Lattice thermal conductivity at 300 K, refractive index and mean nearest-neighbour distance for a set of crystals of three elements

For 6 crystals of three elements, the lattice thermal conductivity at 300 K, refractive index and mean nearest-neighbour distance were calculated with r2SCAN, using the unnamed code, and are given below. The column of mean atomic mass was derived from the formulas alone.

| crystal | structure | lattice thermal conductivity at 300 K (W/(m K)) | mean atomic mass (u) | long-wavelength refractive index | mean nearest-neighbour distance (Å) |
|---|---|---|---|---|---|
| Si3GeO8 | C2/m | 43.6 | 23.7 | 1.851 | 1.772 |
| HfSiO4 | I4_1/amd | 20.2 | 45.1 | 1.925 | 1.705 |
| Zn2SeS | I-42d | 17.9 | 60.4 | 2.432 | 2.368 |
| CuBSe2 | I-42d | 7.4 | 58.1 | 2.973 | 2.162 |
| TiSnO4 | I4_1md | 6.8 | 38.4 | 2.316 | 1.970 |
| Zn2CdTe3 | P3m1 | 5.3 | 104.3 | 2.795 | 2.675 |

The calculated refractive index was highest for CuBSe2 (2.973) and lowest for Si3GeO8 (1.851). Crystals with a larger mean nearest-neighbour distance mostly had a higher refractive index as well. One counterexample was Si3GeO8, whose mean nearest-neighbour distance of 1.772 Å was larger than that of HfSiO4, at 1.705 Å. Its refractive index, 1.851, was nevertheless lower than the 1.925 found for HfSiO4.